The Fermi velocity and lattice parameter c of crystals of space group R3m that contain selenium from calculation

Table 1 lists the Fermi velocity and lattice parameter c of 10 crystals of space group R3m that contain selenium. I calculated all values with PBEsol in Quantum ESPRESSO. The present results do not establish that every crystal considered here can be synthesized. Some of them are known only from calculations.

```json
[
  {"crystal": "NiCuTeSe", "mean Fermi velocity (×10⁵ m/s)": 5.47, "c (Å)": 17.774},
  {"crystal": "MnZnSeS", "mean Fermi velocity (×10⁵ m/s)": 3.19, "c (Å)": 18.051},
  {"crystal": "MnCdSeS", "mean Fermi velocity (×10⁵ m/s)": 3.32, "c (Å)": 18.726},
  {"crystal": "InAgSeS", "mean Fermi velocity (×10⁵ m/s)": 4.03, "c (Å)": 19.068},
  {"crystal": "AlAuSe2", "mean Fermi velocity (×10⁵ m/s)": 3.51, "c (Å)": 19.435},
  {"crystal": "AgSbTeSe", "mean Fermi velocity (×10⁵ m/s)": 5.88, "c (Å)": 19.630},
  {"crystal": "CdCuSe2", "mean Fermi velocity (×10⁵ m/s)": 4.19, "c (Å)": 20.195},
  {"crystal": "MgPbSeC", "mean Fermi velocity (×10⁵ m/s)": 2.69, "c (Å)": 20.489},
  {"crystal": "ZrAgTeSe", "mean Fermi velocity (×10⁵ m/s)": 3.96, "c (Å)": 22.177},
  {"crystal": "PtPbTeSe", "mean Fermi velocity (×10⁵ m/s)": 7.17, "c (Å)": 23.957}
]
```

I find the highest Fermi velocity for PtPbTeSe (7.17 ×10⁵ m/s) and the lowest Fermi velocity for MgPbSeC (2.69 ×10⁵ m/s). Knowing the Fermi velocity of a crystal here gives no clear indication of its lattice parameter c. The 4 crystals that contain tellurium have a mean Fermi velocity of 5.62 ×10⁵ m/s, compared with 3.49 ×10⁵ m/s for the remaining ones.